Crystals of space group Amm2 that contain sulfur: calculated band gaps

Calculations with HSE06, carried out in VASP, provide the band gaps of the 14 crystals of space group Amm2 that contain sulfur listed below. All crystal structures had been relaxed with PBE before the present calculations were made. The values of mean atomic mass were taken from the formulas and are not outputs of the calculations.

| crystal | mean atomic mass (u) | band gap (eV) |
|---|---|---|
| Ga2In6Te7S | 110 | 0.352 |
| Li3PSeS3 | 28 | 3.469 |
| Cd4SeS3 | 78 | 1.794 |
| Ga4Tl4TeSe6S | 108 | 1.140 |
| CdHg3SeS3 | 111 | 0.506 |
| Cd3CoSe2S2 | 77 | 1.856 |
| Mg3CdSeS3 | 45 | 2.889 |
| CaTi2PbSO5 | 46 | 2.917 |
| Zr3TiS8 | 48 | 1.294 |
| Al2In6Te7S | 104 | 0.420 |
| KNaAu2S2 | 87 | 2.911 |
| Zn3CdSeS3 | 60 | 2.085 |
| Cd3CoS4 | 66 | 2.252 |
| KLiAu2S2 | 84 | 2.801 |

The band gap ranges from 0.352 eV for Ga2In6Te7S to 3.469 eV for Li3PSeS3. In general, crystals with a larger band gap have a lower mean atomic mass, although the relation is not strict. The tendency is not followed by KNaAu2S2 and Zr3TiS8. Here KNaAu2S2 has the larger band gap, 2.911 eV compared with 1.294 eV, while its mean atomic mass of 87 u is higher than the value of 48 u for Zr3TiS8. The 3 crystals that contain tellurium have a mean band gap of 0.637 eV, compared with 2.252 eV for the remaining crystals. A close match in band gap does not imply a close match in mean atomic mass. The band gap of Mg3CdSeS3 is 2.889 eV and that of KNaAu2S2 is 2.911 eV, while the corresponding mean atomic masses are 45 u and 87 u.